**Young's modulus and formation energy of crystals of space group Cm that contain sulfur**

Each of the 8 crystals of space group Cm that contain sulfur in the table has its Young's modulus and formation energy listed, as calculated with MACE-MPA-0+D3(BJ) in MACE.

| crystal | Young's modulus (GPa) | formation energy (eV/atom) |
|---|---|---|
| Ga4Te3S | 47.9 | -0.41 |
| Bi5SbS9 | 42.5 | -0.46 |
| In8Se7S | 37.1 | -0.51 |
| Ga8Se7S | 52.3 | -0.62 |
| Al8Se7S | 47.1 | -0.69 |
| Hf2Sn2Se3S5 | 53.9 | -1.04 |
| La4C4S3O | 55.6 | -1.33 |
| Li4Sn2SO5 | 64.4 | -1.78 |

No crystal here exceeds the formation energy of Ga4Te3S, which is -0.41 eV/atom, and none falls below that of Li4Sn2SO5, which is -1.78 eV/atom. There is a tendency for the formation energy to be lower in crystals whose Young's modulus is higher. Ga4Te3S and In8Se7S go against this. The Young's modulus is 47.9 GPa for Ga4Te3S and 37.1 GPa for In8Se7S, while the formation energy is -0.41 eV/atom for Ga4Te3S and -0.51 eV/atom for In8Se7S, so Ga4Te3S has the higher formation energy despite its higher Young's modulus. The formation energy grows steadily along Al8Se7S -0.69 eV/atom, Ga8Se7S -0.62 eV/atom, In8Se7S -0.51 eV/atom, where a single element is replaced by the next one down its group.